We worked through 16 crystals that contain nickel in the unnamed code, computing the maximum zone-centre phonon frequency without LO shift, longitudinal speed of sound and product of resistivity and mean free path of each with PBEsol, and the results went into the table below.

| crystal | structure | max. phonon at Γ, no LO shift (cm⁻¹) | longitudinal speed of sound (km/s) | resistivity × mean free path (×10⁻¹⁶ Ω m²) |
|---|---|---|---|---|
| TiNiSi4 | R-3m | 418 | 7.72 | 21.440 |
| Nb2NiSi2 | Immm | 489 | 7.43 | 26.405 |
| Al3CoNiRh | P4mm | 397 | 6.77 | 12.361 |
| Al5Ni | C2/m | 396 | 6.76 | 9.011 |
| CoNiMo2 | Pmmm | 255 | 6.57 | 8.309 |
| AlNiRuMo | P4mm | 326 | 6.46 | 8.867 |
| AlNiRu | P3m1 | 373 | 6.43 | 12.635 |
| Mg2Ni3N | R-3m | 427 | 6.14 | 12.430 |
| ZrNi4Cu | F-43m | 409 | 6.07 | 11.878 |
| NiCuRu | P3m1 | 276 | 6.00 | 6.260 |
| Al3NiRhIr | P4mm | 418 | 5.90 | 12.553 |
| Ti3Ni2Mo | P4/mmm | 293 | 5.78 | 8.351 |
| Al3CoNiPt | P4mm | 367 | 5.76 | 12.120 |
| TaAlNiRu | P4mm | 328 | 5.15 | 8.907 |
| NiAg3 | P-6m2 | 230 | 4.33 | 9.059 |
| In2Ni | P4/mmm | 217 | 4.23 | 9.447 |

There was a rough trend: a higher maximum zone-centre phonon frequency without LO shift tended to come with a larger product of resistivity and mean free path. One exception was AlNiRuMo against In2Ni. AlNiRuMo had the higher maximum zone-centre phonon frequency without LO shift (326 cm⁻¹ against 217 cm⁻¹), yet its product of resistivity and mean free path was smaller, 8.867 ×10⁻¹⁶ Ω m² against 9.447 ×10⁻¹⁶ Ω m². Another case like that was ZrNi4Cu versus AlNiRu. The maximum zone-centre phonon frequency without LO shift of ZrNi4Cu came out at 409 cm⁻¹ and that of AlNiRu at 373 cm⁻¹, so ZrNi4Cu was ahead there, but the product of resistivity and mean free path of ZrNi4Cu was smaller at 11.878 ×10⁻¹⁶ Ω m², compared with 12.635 ×10⁻¹⁶ Ω m² for AlNiRu.